This page collects calculated mean nearest-neighbour distance and formation energy for 6 crystals that contain palladium. The calculations used PBE as implemented in VASP. The column for mean atomic mass is taken from the formula of each crystal rather than calculated.

```json
[
  {"crystal": "Pd3GePb2", "structure": "R-3m", "mean nearest-neighbour distance (Å)": 2.748, "formation energy (eV/atom)": -0.25, "mean atomic mass (u)": 134.4},
  {"crystal": "PdReAs", "structure": "P-62m", "mean nearest-neighbour distance (Å)": 2.648, "formation energy (eV/atom)": 0.35, "mean atomic mass (u)": 122.5},
  {"crystal": "Hf3Pd2Si3", "structure": "Cmcm", "mean nearest-neighbour distance (Å)": 2.527, "formation energy (eV/atom)": -0.88, "mean atomic mass (u)": 104.1},
  {"crystal": "PdPt3Si4", "structure": "Pm", "mean nearest-neighbour distance (Å)": 2.441, "formation energy (eV/atom)": -0.64, "mean atomic mass (u)": 100.5},
  {"crystal": "NiPd", "structure": "P-6m2", "mean nearest-neighbour distance (Å)": 2.550, "formation energy (eV/atom)": 0.09, "mean atomic mass (u)": 82.6},
  {"crystal": "PdRuSi2", "structure": "P2_1/m", "mean nearest-neighbour distance (Å)": 2.436, "formation energy (eV/atom)": -0.60, "mean atomic mass (u)": 65.9}
]
```

The mean atomic mass mostly follows the mean nearest-neighbour distance. A crystal whose mean nearest-neighbour distance is larger usually also has a higher mean atomic mass. NiPd goes against this tendency. Its mean nearest-neighbour distance is larger than that of Hf3Pd2Si3 (2.550 Å against 2.527 Å), yet its mean atomic mass is lower (82.6 u against 104.1 u).

With a mean nearest-neighbour distance of 2.441 Å for PdPt3Si4 and 2.436 Å for PdRuSi2, the two are close in mean nearest-neighbour distance, yet their mean atomic masses differ clearly: 100.5 u against 65.9 u. Across the table the mean nearest-neighbour distance ranges from 2.436 Å for PdRuSi2 to 2.748 Å for Pd3GePb2.